### Computed basal-plane product of resistivity and mean free path and lattice parameter a of crystals of the CdI2 type that contain platinum

The table holds calculated basal-plane product of resistivity and mean free path and lattice parameter a. It covers 6 crystals of the CdI2 type that contain platinum. The method is PBEsol, and the program is VASP 6.6.1.

\begin{tabular}{lrr}
\hline
crystal & basal-plane product of resistivity and mean free path (×10⁻¹⁶ Ω m²) & a (Å) \\
\hline
PtTe2 & 15.6 & 4.0425 \\
Al2Pt & 11.7 & 2.9164 \\
Ag2Pt & 8.0 & 2.7927 \\
Pt2Rh & 3.5 & 2.7413 \\
Cu2Pt & 7.1 & 2.6600 \\
Ni2Pt & 4.5 & 2.6255 \\
\hline
\end{tabular}

The lattice parameter a ranges from 2.6255 Å for Ni2Pt to 4.0425 Å for PtTe2. Where the lattice parameter a is larger, the basal-plane product of resistivity and mean free path is usually larger too. Pt2Rh and Cu2Pt are one exception to this. The lattice parameter a of Pt2Rh is larger (2.7413 Å against 2.6600 Å). Its basal-plane product of resistivity and mean free path is smaller (3.5 ×10⁻¹⁶ Ω m² against 7.1 ×10⁻¹⁶ Ω m²).